Elastic constant C11, density and Debye temperature of crystals of space group P3m1

I ran PET-OMat-S calculations in UPET for 15 crystals of space group P3m1, and the table gives the resulting elastic constant C11, density and Debye temperature.

```
crystal     C11 (GPa)  density (g/cm³)  elastic Debye temperature (K)
Cu2RhIr        367.91            13.15                          368.4
HfTi2W3N6      507.17            12.18                          592.3
NiAuPdSn       108.10            10.72                          158.1
MnFe2Co        294.87             9.08                          564.7
GaCuAg         114.32             8.58                          209.1
Cr3Al2WC2      321.70             7.35                          562.0
InBSbN         155.75             6.09                          326.9
Si3Ge2PbC2     146.58             5.29                          392.5
Mg4ZnHgAs4      90.19             5.13                          233.6
GaB5As3P3      245.66             4.34                          611.5
Al2GaSbAs2     102.73             4.24                          311.3
Si3GeSn2        80.00             4.21                          257.3
Mg2Zn2TeS3      78.59             3.49                          286.8
VSi5C6         432.06             3.41                          935.0
Al5InP6        137.50             2.77                          466.1
```

Crystals with a higher elastic constant C11 mostly had a higher Debye temperature as well. One exception was NiAuPdSn: its elastic constant C11 was higher than that of Mg2Zn2TeS3 (108.10 GPa against 78.59 GPa), yet its Debye temperature was lower (158.1 K against 286.8 K). Cu2RhIr and GaB5As3P3 broke the trend as well: Cu2RhIr had the higher elastic constant C11 (367.91 GPa against 245.66 GPa), yet its Debye temperature was lower than that of GaB5As3P3 (368.4 K against 611.5 K). The elastic constant C11 ranged from 78.59 GPa for Mg2Zn2TeS3 up to 507.17 GPa for HfTi2W3N6.